The table below lists the longitudinal speed of sound and volume per atom of 9 crystals of space group P2_1/m, which I calculated with MACE-MPA-0 in MACE 0.3.16.

```
crystal      longitudinal speed of sound (km/s)  volume per atom (Å³)
BeAlGaO4                                   7.89                  11.1
MnCoB2                                     7.54                   7.8
Al4CoNi3Si4                                6.69                  14.1
ZrHfNbN3                                   6.61                  11.7
ZrHfCuP                                    5.43                  16.7
HfTiS4                                     4.80                  19.1
SiGeSn2                                    3.93                  28.1
MnMoS3                                     3.57                  17.6
SiSn2Pb                                    2.80                  33.0
```

In terms of longitudinal speed of sound, BeAlGaO4 was at the top with 7.89 km/s and SiSn2Pb at the bottom with 2.80 km/s. Crystals with a higher longitudinal speed of sound mostly had a smaller volume per atom. This did not hold for BeAlGaO4 compared with MnCoB2. With a higher longitudinal speed of sound of 7.89 km/s against 7.54 km/s, BeAlGaO4 still had a larger volume per atom, 11.1 Å³ against 7.8 Å³.